Values of mean nearest-neighbour distance, surface energy and work function for films that contain bismuth

Each row of the table is one of 8 films that contain bismuth. The columns hold mean nearest-neighbour distance, surface energy and work function, and these were computed in the unnamed plane-wave code with PBEsol.

```
crystal           crystal structure    film  mean nearest-neighbour distance (Å)  surface energy (J/m²)  work function (eV)
CaMnBi2(100)                 P4/nmm   6.8 Å                                 2.91                    0.7                3.68
Hf4BiAsP2(11-20)              P-6m2   9.3 Å                                 2.55                    1.8                4.03
YNiBi(110)             half-Heusler   9.0 Å                                 2.65                    1.3                3.56
InAu3BiSb(010)               P2_1/m   4.1 Å                                 2.73                    0.5                4.35
Ni3Sn3Bi(010)                    Cm   6.1 Å                                 2.55                    1.1                4.44
SnBi(001)                      Cmce   9.7 Å                                 3.08                    0.5                4.07
InBi(010)                      Immm  18.6 Å                                 3.05                    0.4                4.15
PtBi(11-20)               NiAs type   6.5 Å                                 2.76                    0.8                4.56
```

On the whole, a larger mean nearest-neighbour distance goes with a lower surface energy in this table. A few crystals may not follow this. The tendency does not hold everywhere. Take CaMnBi2(100) and InAu3BiSb(010). The mean nearest-neighbour distance of CaMnBi2(100) is 2.91 Å and that of InAu3BiSb(010) is 2.73 Å, so CaMnBi2(100) has the larger mean nearest-neighbour distance. Even so, the surface energy of CaMnBi2(100) is higher than that of InAu3BiSb(010), 0.7 J/m² compared with 0.5 J/m².